Sheets that contain sulfur, calculated minimum direct gap and mean nearest-neighbour distance

Listed below are the minimum direct gap and mean nearest-neighbour distance of 10 sheets that contain sulfur. All values were obtained from calculations with WC in SIESTA.

| crystal | minimum direct gap (eV) | mean nearest-neighbour distance (Å) |
|---|---|---|
| Sn2Se3S | 0.9 | 2.671 |
| BiSb5S9 | 0.8 | 2.721 |
| Ga4TeSeS2 | 1.5 | 2.416 |
| Mo2TeS3 | 1.5 | 2.456 |
| W2TeS3 | 1.6 | 2.462 |
| GaTlSeS | 1.4 | 2.556 |
| PtSeS | 1.6 | 2.446 |
| GaInSeS | 2.0 | 2.516 |
| HfSeS | 1.5 | 2.576 |
| Sn2SeS | 1.0 | 2.665 |

Crystals with a larger minimum direct gap mostly have a smaller mean nearest-neighbour distance. This does not hold for GaInSeS and Ga4TeSeS2. The minimum direct gap of GaInSeS is larger (2.0 eV against 1.5 eV), but its mean nearest-neighbour distance is larger (2.516 Å against 2.416 Å). In this set, the minimum direct gap is largest for GaInSeS and smallest for BiSb5S9, with values of 2.0 eV and 0.8 eV.